# Computed band gaps for crystals that contain aluminium

Runs in Quantum ESPRESSO with PBE+D3 gave the band gaps of the 16 crystals that contain aluminium listed in the table. Before these runs, the structures had been relaxed using PBEsol. The mean atomic mass in the table was not calculated in these runs. It follows from the formula.

```
crystal      structure  mean atomic mass (u)  band gap (eV)
LiAlCl4          P-42c                  29.3            5.6
MgAl2O4         spinel                  20.3            5.4
Al2GaInO6           R3                  33.5            3.3
AlCuCl4          P-42c                  38.7            2.7
AlInO3             R32                  38.0            2.6
Al2AsP             R3m                  40.0            1.4
AlInAsP           P3m1                  61.9            0.8
Al4BiSb3            Cm                  85.3            0.8
InAlSb2          I-42d                  96.3            0.6
Al2Ga2InSb5       Imm2                  91.7            0.3
AlInSbP           Pmm2                  73.6            0.3
Al2In4Sb3P3       P3m1                  81.0            0.0
AlSbAsP           P3m1                  63.7            0.0
BaAl2In2          Imm2                  84.2            0.0
Al2InBSb2P2       Pmm2                  60.6            0.0
Al2BiP            P3m1                  73.5            0.0
```

In most cases, a crystal with a higher mean atomic mass showed a smaller band gap. Al4BiSb3 and Al2InBSb2P2 were one exception. Although Al4BiSb3 had the higher mean atomic mass (85.3 u, against 60.6 u for Al2InBSb2P2), its band gap of 0.8 eV was larger than the 0.0 eV of Al2InBSb2P2. Another exception was found for InAlSb2 and AlSbAsP. InAlSb2 showed a higher mean atomic mass than AlSbAsP, 96.3 u against 63.7 u, while its band gap was larger, 0.6 eV against 0.0 eV. PBE+D3 usually underestimates band gaps compared with measurement. The calculations left open whether each of these crystals can be made. Some were only ever described on paper.